This table lists the volume per atom, formation energy and density of 14 crystals of space group I4mm, calculated with PBEsol in the unnamed code. Mean atomic masses are derived from the formulas and do not depend on the calculations.

| crystal | mean atomic mass (u) | volume per atom (Å³) | formation energy (eV/atom) | density (g/cm³) |
|---|---|---|---|---|
| Rb2SiI5Br | 101.5 | 37.666 | -1.055 | 4.5 |
| SrAuGe3 | 100.5 | 21.246 | -0.461 | 7.9 |
| SrIrGe3 | 99.5 | 19.892 | -0.584 | 8.3 |
| K2SiI5Br | 91.2 | 36.652 | -1.015 | 4.1 |
| Na2SiI5Br | 87.6 | 38.040 | -0.837 | 3.8 |
| BaHf2PbO6 | 79.8 | 14.291 | -2.993 | 9.3 |
| ZrTiCu | 67.5 | 16.732 | -0.119 | 6.7 |
| LaRhSi3 | 65.2 | 17.602 | -0.912 | 6.2 |
| Ta2V2Si4AsP3 | 62.0 | 14.159 | -0.618 | 7.3 |
| HfTiSn2O6 | 56.0 | 13.285 | -2.424 | 7.0 |
| Sr3ZrIrO7 | 54.9 | 13.848 | -2.541 | 6.6 |
| Ba3SrZr2Nb2O12 | 53.0 | 13.931 | -3.142 | 6.3 |
| TaNbO5 | 50.6 | 18.787 | -2.646 | 4.5 |
| Ti2NbCN2 | 38.1 | 9.935 | -1.406 | 6.4 |

The volume per atom and the mean atomic mass broadly increase together: where the volume per atom is larger, the mean atomic mass is usually higher. One case that departs from this is TaNbO5, whose volume per atom of 18.787 Å³ exceeds the 14.159 Å³ of Ta2V2Si4AsP3, while its mean atomic mass of 50.6 u is lower than the 62.0 u of Ta2V2Si4AsP3. The volume per atom ranges from 9.935 Å³ for Ti2NbCN2 to 38.040 Å³ for Na2SiI5Br.

Whether all of these crystals can be made is beyond what such calculations show, and some of them exist only on paper.